**Crystals that contain tellurium: density and volume per atom**

Using PET-OMat-S in UPET 0.3.1, the density and volume per atom were calculated for 8 crystals that contain tellurium, and the results are tabulated below. The mean atomic mass column follows directly from each formula and was not calculated.

```
crystal             mean atomic mass (u)  density (g/cm³)  volume per atom (Å³)
Pt3Te4 (R-3m)                     156.52            10.46                  24.8
Cd2TeO (P3m1)                      92.10             6.00                  25.5
Zn6CdTe4Se3 (R3m)                  89.43             5.33                  27.8
Ca2ZnTe3 (P6_322)                  88.06             4.79                  30.5
ZnCd3Te2Se2 (Cmm2)                101.97             5.41                  31.3
Cd4TeSe3 (Cm)                     101.77             5.37                  31.5
Sn4PbTe5 (I4/mmm)                 132.00             6.56                  33.4
BaGa2Te4 (Cccm)                   112.45             5.06                  36.9
```

- The density of Pt3Te4 is the highest in the table, at 10.46 g/cm³, and that of Ca2ZnTe3 the lowest, at 4.79 g/cm³.
- As a tendency, a higher density goes with a higher mean atomic mass.
- For Cd2TeO and BaGa2Te4 the order is different: Cd2TeO has the higher density (6.00 g/cm³ versus 5.06 g/cm³), while its mean atomic mass (92.10 u) is lower than that of BaGa2Te4 (112.45 u).
- Although the atoms of BaGa2Te4 are heavier, each occupies 36.9 Å³, against 25.5 Å³ in Cd2TeO. Since density is mean atomic mass divided by volume per atom, that makes BaGa2Te4 the less dense.